Project table of oxygen-doped crystals with maximum gap near the Fermi level and distance to the site's neighbours

We ran PBEsol calculations in GPAW on 11 oxygen-doped crystals and collected their maximum gap near the Fermi level and distance to the site's neighbours in the table below.

| crystal | crystal structure | defect | max. gap near the Fermi level (eV) | mean distance to neighbours (Å) |
|---|---|---|---|---|
| AlN | rock salt | O-doped, cell of 32 atoms | 4.194 | 2.098 |
| Si2GeN4 | P2_1/m | O-doped, cell of 28 atoms | 1.936 | 1.894 |
| BN | zinc blende | O-doped, cell of 54 atoms | 4.180 | 1.652 |
| C | – | O-doped, sheet, cell of 32 atoms | 0.574 | 1.476 |
| Ge3N4 | P31c | O-doped, cell of 28 atoms | 1.619 | 1.926 |
| SiC | wurtzite | O-doped, cell of 36 atoms | 1.875 | 1.998 |
| Si3N4 | I-43d | O-doped, cell of 28 atoms | 3.642 | 1.827 |
| SrSi6N8 | Imm2 | O-doped, cell of 30 atoms | 2.961 | 1.690 |
| SrF2 | fluorite | O-doped, cell of 24 atoms | 5.471 | 2.502 |
| VF2 | P4_2/mnm | O-doped, +0.5% biaxial strain in the (001) plane, cell of 24 atoms | 0.410 | 1.921 |
| Ge3Sn3N8 | R3 | O-doped, cell of 28 atoms | 0.362 | 2.036 |

As far as this table goes, the distance to the site's neighbours and the maximum gap near the Fermi level are not related in any obvious way. The distance to the site's neighbours ranges from 1.476 Å for O-doped C up to 2.502 Å for O-doped SrF2.